Summary of calculated refractive index at 589 nm, extinction coefficient at 193 nm and median optical transition energy in crystals that contain germanium

We calculated the refractive index at 589 nm, extinction coefficient at 193 nm and median optical transition energy of 6 crystals that contain germanium with r2SCAN (shifted to the HSEsol gap), using VASP 6.6.1, and collect the results here. The column with the mean atomic mass needs no calculation, since it follows from the formula.

```
crystal,structure,mean atomic mass (u),refractive index at 589 nm,extinction coefficient at 193 nm,median optical transition energy (eV)
Ge3Te2Se,I4/mmm,92.01,4.4,1.3,1.6
HfGeO3,cubic perovskite,59.82,2.8,1.8,5.7
GeSnO3,cubic perovskite,47.87,2.6,2.4,5.7
ZrGeO3,cubic perovskite,42.37,2.8,2.0,5.6
TiGeO3,cubic perovskite,33.70,3.0,2.5,5.7
GeSiO3,cubic perovskite,29.74,2.5,2.1,7.1
```

As a rule, the mean atomic mass is lower where the extinction coefficient at 193 nm is higher, with some exceptions. Compare GeSnO3 and ZrGeO3. The extinction coefficient at 193 nm is higher for GeSnO3 (2.4 against 2.0), but the mean atomic mass of GeSnO3 is higher (47.87 u against 42.37 u), contrary to the trend. In this table, TiGeO3 has the highest extinction coefficient at 193 nm, at 2.5, and Ge3Te2Se the lowest, at 1.3. Along TiGeO3 2.5, ZrGeO3 2.0, HfGeO3 1.8, where one element moves down its group and the rest stays the same, the extinction coefficient at 193 nm goes down at every step.